Table entries give the defect formation energy and outward shift of the neighbours for 14 point defects in crystals that contain antimony. These values come from PET-OMat-S+D3(BJ) calculations carried out in UPET.

```json
[
  {"crystal": "BSbO4", "crystal structure": "I-4", "defect": "Sb vacancy, cell of 23 atoms", "defect formation energy (eV)": 10.532, "mean outward shift of neighbours (Å)": 0.399},
  {"crystal": "Bi2Sb2Te3S3", "crystal structure": "R3m", "defect": "Bi vacancy (next to 6 S), cell of 29 atoms", "defect formation energy (eV)": 2.328, "mean outward shift of neighbours (Å)": 0.215},
  {"crystal": "AlInBiSb", "crystal structure": "R3m", "defect": "Sb vacancy, cell of 27 atoms", "defect formation energy (eV)": 2.101, "mean outward shift of neighbours (Å)": -0.429},
  {"crystal": "InSb", "crystal structure": "zinc blende", "defect": "In vacancy, cell of 31 atoms", "defect formation energy (eV)": 1.899, "mean outward shift of neighbours (Å)": -0.518},
  {"crystal": "AlIn3Sb2P2", "crystal structure": "R3m", "defect": "In-on-P antisite (next to 3 Al and 1 In), cell of 32 atoms", "defect formation energy (eV)": 1.748, "mean outward shift of neighbours (Å)": 0.092},
  {"crystal": "BiSbTe2Se", "crystal structure": "P1", "defect": "Se vacancy (next to 2 Bi and 1 Sb), cell of 29 atoms", "defect formation energy (eV)": 1.676, "mean outward shift of neighbours (Å)": -0.079},
  {"crystal": "SbSBr", "crystal structure": "Pnma", "defect": "S-on-Br antisite, cell of 24 atoms", "defect formation energy (eV)": 1.541, "mean outward shift of neighbours (Å)": -0.253},
  {"crystal": "Sb4Te5Se", "crystal structure": "C2/m", "defect": "Sb vacancy (next to 2 Se and 4 Te), cell of 29 atoms", "defect formation energy (eV)": 1.406, "mean outward shift of neighbours (Å)": -0.033},
  {"crystal": "Sb2Te3", "crystal structure": "R-3m", "defect": "Te vacancy (3-fold site), +2% biaxial strain in the (0001) plane, cell of 34 atoms", "defect formation energy (eV)": 1.372, "mean outward shift of neighbours (Å)": -0.007},
  {"crystal": "NaSnSb", "crystal structure": "P6_3mc", "defect": "Sn-on-Na antisite, cell of 24 atoms", "defect formation energy (eV)": 1.340, "mean outward shift of neighbours (Å)": -0.046},
  {"crystal": "Bi2Sb2Te5S", "crystal structure": "C2/m", "defect": "S-on-Sb antisite, cell of 30 atoms", "defect formation energy (eV)": 1.050, "mean outward shift of neighbours (Å)": 0.123},
  {"crystal": "BiSbTe3", "crystal structure": "Pmc2_1", "defect": "Te-on-Bi antisite (site 1 of 2), cell of 40 atoms", "defect formation energy (eV)": 0.846, "mean outward shift of neighbours (Å)": -0.035},
  {"crystal": "GaAlSb2", "crystal structure": "P3m1", "defect": "Ga-on-Al antisite (site 3 of 3), cell of 36 atoms", "defect formation energy (eV)": -0.060, "mean outward shift of neighbours (Å)": -0.006},
  {"crystal": "SnBi2Sb2Te7", "crystal structure": "P-3m1", "defect": "Sn-on-Bi antisite, cell of 36 atoms", "defect formation energy (eV)": -0.208, "mean outward shift of neighbours (Å)": 0.001}
]
```

There is no discernible relation between the outward shift of the neighbours and the defect formation energy in these data. The outward shift of the neighbours ranges from -0.518 Å for the In vacancy in InSb to 0.399 Å for the Sb vacancy in BSbO4. The defects carry no charge. Their energies are for exchange of atoms with the pure elements.